Crystals that contain yttrium: transverse speed of sound, mean nearest-neighbour distance and Poisson's ratio

We calculated the transverse speed of sound, mean nearest-neighbour distance and Poisson's ratio of 9 crystals that contain yttrium with r2SCAN, using the unnamed code. The table shows the results.

```
crystal,transverse speed of sound (km/s),mean nearest-neighbour distance (Å),Poisson's ratio
Y3Au3Se4S2 (R3),1.480,2.622,0.3681
YBi (rock salt),2.137,3.161,0.2452
LuYCu2 (Heusler),2.201,2.957,0.2879
YSe (rock salt),2.460,2.880,0.3167
YNbO4 (P2/c),3.554,1.968,0.3104
Gd3YSc4O12 (Pm),3.777,2.124,0.2858
YAl2 (cubic Laves),4.115,2.936,0.1914
YSc4N5 (I4/m),5.753,2.222,0.1930
YSc4N5 (Immm),5.757,2.249,0.1937
```

The transverse speed of sound ranges from 1.480 km/s for Y3Au3Se4S2 to 5.757 km/s for YSc4N5 (Immm). Crystals with a higher transverse speed of sound mostly have a lower Poisson's ratio. Compared with YBi, YNbO4 has a higher transverse speed of sound (3.554 km/s against 2.137 km/s) but a higher Poisson's ratio (0.3104 against 0.2452), which runs against the trend. Grouping the crystals shows that the 3 which contain scandium reach a mean transverse speed of sound of 5.096 km/s, against 2.658 km/s for the others.